Below are the shear modulus, elastic constant C11, elastic constant C13 and mean nearest-neighbour distance of 16 crystals that contain phosphorus. They were calculated, not measured. The method was PET-MAD-S 1.6, and the program was UPET 0.3.1.

```
crystal             shear modulus (GPa)  C11 (GPa)  C13 (GPa)  mean nearest-neighbour distance (Å)
Cs2Mg2SbP (P4mm)                     16         53         13                                 3.07
Cs2AuPCl6 (P4/mmm)                   15         68         13                                 2.68
Na3Li3P2 (P3m1)                       9         47          4                                 2.67
BaCaGa4P4 (P-3m1)                    50        130         29                                 2.56
TaP (I4_1md)                         98        299        109                                 2.53
GaIn2AsP2 (P3m1)                     33        113         34                                 2.47
Al2InAs2P (I-4m2)                    37        124         50                                 2.46
MoP (WC type)                       137        336        129                                 2.46
Al4InAs3P2 (R3m)                     38        127         35                                 2.44
Al3Ga4As4P3 (R3m)                    43        136         34                                 2.40
Zr2Hf2PC3 (R-3m)                    137        366        110                                 2.35
AlSbPN (R3m)                         24        131         41                                 2.13
Al5P3N2 (R3m)                        59        173         64                                 2.09
Ga2PN (P3m1)                         62        195         66                                 2.07
Li4PH (I4_1/a)                       22         45         12                                 2.01
B6P5N (P31m)                        174        437         36                                 1.81
```

- The highest elastic constant C11 in the table belongs to B6P5N, with 437 GPa. The lowest belongs to Li4PH, with 45 GPa.
- Where the elastic constant C11 is higher, the shear modulus is mostly higher too.
- Cs2AuPCl6 does not fit this pattern when set beside Li4PH. Its elastic constant C11 is higher, 68 GPa against 45 GPa. Its shear modulus is lower, 15 GPa against 22 GPa.
- AlSbPN and Al2InAs2P likewise contradict the tendency. Of the two, AlSbPN has the higher elastic constant C11 (131 GPa versus 124 GPa). The shear modulus of AlSbPN (24 GPa) is still lower than that of Al2InAs2P (37 GPa).